Here we compare minimum direct gap, volume per atom and density for 15 crystals of space group P3m1 that contain selenium. The values come from calculations with PBE+D3, run in CP2K. The formula fixes the mean atomic mass. It is not an output of the calculations.

```
crystal     mean atomic mass (u)  minimum direct gap (eV)  volume per atom (Å³)  density (g/cm³)
Zn2Hg2SeS3                  88.4                      0.2                 23.52             6.24
Zn3HgSe4                    89.1                      0.3                 24.44             6.05
Cd3Te2Se                   111.9                      0.3                 33.11             5.61
Cd2TeSe                    107.8                      0.2                 32.10             5.58
ZnCdTeSe                    96.1                      0.7                 28.79             5.54
ZnCdSe2                     83.9                      0.7                 25.82             5.40
Zn2CdSe3                    80.0                      0.7                 24.75             5.37
GaInSe2                     85.6                      0.3                 27.74             5.12
Ga2TeSe                     86.5                      0.4                 28.28             5.08
SnSeS                       76.6                      0.9                 25.10             5.07
Ga4TeSe3                    80.4                      0.5                 26.80             4.98
Sn3SeS5                     66.2                      1.0                 23.89             4.60
Zn3SeS2                     56.5                      1.5                 20.69             4.54
Sn4SeS7                     64.9                      1.2                 23.78             4.53
Al4TeSeS2                   47.3                      1.2                 24.88             3.16
```

- At the top of the range is Cd3Te2Se, with the largest volume per atom: 33.11 Å³. At the bottom is Zn3SeS2, with 20.69 Å³.
- Volume per atom and mean atomic mass tend to move together. Where the volume per atom is larger, the mean atomic mass is mostly higher.
- One exception is SnSeS compared with Zn2Hg2SeS3. The volume per atom of SnSeS is larger (25.10 Å³ against 23.52 Å³). Its mean atomic mass, 76.6 u, is still lower than the 88.4 u of Zn2Hg2SeS3.